Table of elastic constant C13, elastic constant C12 and volume per atom for crystals that contain aluminium

This exercise uses calculated data for 13 crystals that contain aluminium. The table gives elastic constant C13, elastic constant C12 and volume per atom, obtained with MACE-MPA-0 in MACE.

| crystal | structure | C13 (GPa) | C12 (GPa) | volume per atom (Å³) |
|---|---|---|---|---|
| Al2Ni7Sn2 | P-6m2 | 66 | 142 | 13.63 |
| La2VAlO6 | P4/mmm | 130 | 130 | 11.73 |
| Ti3V3Al2C4 | P3m1 | 116 | 122 | 11.81 |
| HfTa2NbAl2Co6 | P3m1 | 126 | 122 | 13.46 |
| Hf3Ta3Al2C4 | P3m1 | 111 | 112 | 14.18 |
| ScAlIn2N4 | I-4 | 103 | 106 | 14.20 |
| Zr4Al2CO | P-3m1 | 90 | 88 | 16.79 |
| AlCu2Ag2 | R3m | 65 | 76 | 15.21 |
| Sc2AlInS6 | R3 | 53 | 67 | 20.59 |
| Al8SbP7 | R3m | 53 | 62 | 21.59 |
| AlSb | NiAs type | 44 | 42 | 23.68 |
| AlInP2 | P-4m2 | 70 | 40 | 23.49 |
| LaAlAsP | P3m1 | 42 | 36 | 28.40 |

Of all the crystals, LaAlAsP has the largest volume per atom, with 28.40 Å³. At the other end stands La2VAlO6, with 11.73 Å³. A tendency appears when we sort by the elastic constant C12. As the elastic constant C12 becomes higher, the volume per atom mostly becomes smaller. Al2Ni7Sn2 and Ti3V3Al2C4 run against this tendency. Although Al2Ni7Sn2 has the higher elastic constant C12 (142 GPa, compared with 122 GPa for Ti3V3Al2C4), its volume per atom of 13.63 Å³ is larger than the 11.81 Å³ of Ti3V3Al2C4. The mean volume per atom depends on the group. It is 24.49 Å³ for the 3 crystals that contain phosphorus. It is 15.53 Å³ for those that do not.